**Crystals of space group P4/nmm: density, maximum zone-centre phonon frequency without LO shift, elastic constant C12 and elastic constant C13 from calculation**

The table lists the calculated density, maximum zone-centre phonon frequency without LO shift, elastic constant C12 and elastic constant C13 of 9 crystals of space group P4/nmm, obtained at the PET-MAD-S 1.6 level with UPET.

| crystal | density (g/cm³) | max. phonon at Γ, no LO shift (cm⁻¹) | C12 (GPa) | C13 (GPa) |
|---|---|---|---|---|
| RbZnBi | 6.01 | 152.1 | 10.3 | 12 |
| SrCdSbF | 5.98 | 243.4 | 22.9 | 34 |
| YInN2 | 7.03 | 604.9 | 56.0 | 103 |
| WS3 | 4.11 | 539.1 | 85.3 | 16 |
| RuSiGe | 7.38 | 416.8 | 105.7 | 66 |
| NbPdGe | 9.04 | 273.5 | 167.7 | 97 |
| TaCu | 13.52 | 207.1 | 193.2 | 118 |
| NbWC | 12.23 | 693.6 | 208.1 | 184 |
| RuWN | 14.41 | 683.8 | 238.1 | 221 |

The density and the elastic constant C13 tended to go up together in this table. A counterexample came from RbZnBi and SrCdSbF: with 6.01 g/cm³ the density of RbZnBi was higher than the 5.98 g/cm³ of SrCdSbF, but its elastic constant C13 of 12 GPa was lower than 34 GPa. Among these crystals, RuWN had the highest elastic constant C13, at 221 GPa, and RbZnBi the lowest, at 12 GPa. The 3 crystals that contain tungsten had a mean elastic constant C13 of 140 GPa, the rest one of 72 GPa.